# Substitution energy, maximum gap near the Fermi level and maximum atomic spin moment of phosphorus-doped crystals that contain sulfur

Below are the substitution energy, maximum gap near the Fermi level and maximum atomic spin moment of 6 phosphorus-doped crystals that contain sulfur. None of these numbers are measured. They come from PBEsol calculations done in Quantum ESPRESSO.

| crystal | crystal structure | defect | substitution energy (eV) | max. gap near the Fermi level (eV) | max. spin moment of an atom (μB) |
|---|---|---|---|---|---|
| NaCrS2 | R-3m | P-doped, −3% biaxial strain in the (0001) plane, cell of 28 atoms | 1.929 | 0.284 | 2.60 |
| MgCdSeS | R3m | P-doped, cell of 28 atoms | 2.669 | 1.170 | 0.31 |
| WSeS | – | P-doped, sheet, cell of 36 atoms | 2.022 | 1.532 | 0.19 |
| SiGeS4 | I-4 | P-doped, cell of 30 atoms | 1.969 | 1.080 | 0.32 |
| RbYSO | Pmm2 | P-doped, cell of 32 atoms | 2.694 | 0.578 | 0.42 |
| MoS2 | – | P-doped, sheet, cell of 36 atoms | 2.088 | 1.536 | 0.18 |

Looking at the maximum gap near the Fermi level, the range runs from 0.284 eV for P-doped NaCrS2 up to 1.536 eV for P-doped MoS2. If you sort the crystals by maximum atomic spin moment, you get exactly the reverse of the order by maximum gap near the Fermi level, with no exceptions. All defects here are neutral. Their energies refer to atoms exchanged with the pure elements.